**Computed ionisation energy and minimum direct gap of selected films with (110) faces**

This entry collects calculated values of the ionisation energy and minimum direct gap for 9 films with (110) faces. All calculations were carried out in GPAW at the SCAN level. The crystal structures had been relaxed with r2SCAN before these calculations were performed.

```
crystal       crystal structure                    film  ionisation energy (eV)  minimum direct gap (eV)
Li2S(110)          antifluorite                  22.1 Å                    5.71                    3.975
Al2SbAs(110)                  –  9 Å, As at the surface                    5.21                    1.254
GaSb(110)           zinc blende                  11.0 Å                    4.64                    0.774
Al2SbP(110)                   –   9 Å, P at the surface                    5.27                    1.032
GeSnSe2(110)             Cmc2_1                  12.5 Å                    4.91                    1.257
AlAs(110)           zinc blende                  12.1 Å                    5.60                    1.911
BeS(110)            zinc blende                  10.3 Å                    6.80                    3.986
AlSb(110)                     –  9 Å, Sb at the surface                    5.11                    1.526
SnPbTe2(110)             P4/mmm                   9.6 Å                    4.20                    0.361
```

In general, a larger minimum direct gap goes together with a higher ionisation energy in this set, although the relation is not strict. The tendency does not hold for GeSnSe2(110) and Al2SbP(110). With a minimum direct gap of 1.257 eV, GeSnSe2(110) exceeds Al2SbP(110) (1.032 eV) in this respect, but its ionisation energy of 4.91 eV is lower than that of Al2SbP(110), which is 5.27 eV. With 6.80 eV, BeS(110) shows the highest ionisation energy of the set, while SnPbTe2(110), with 4.20 eV, shows the lowest.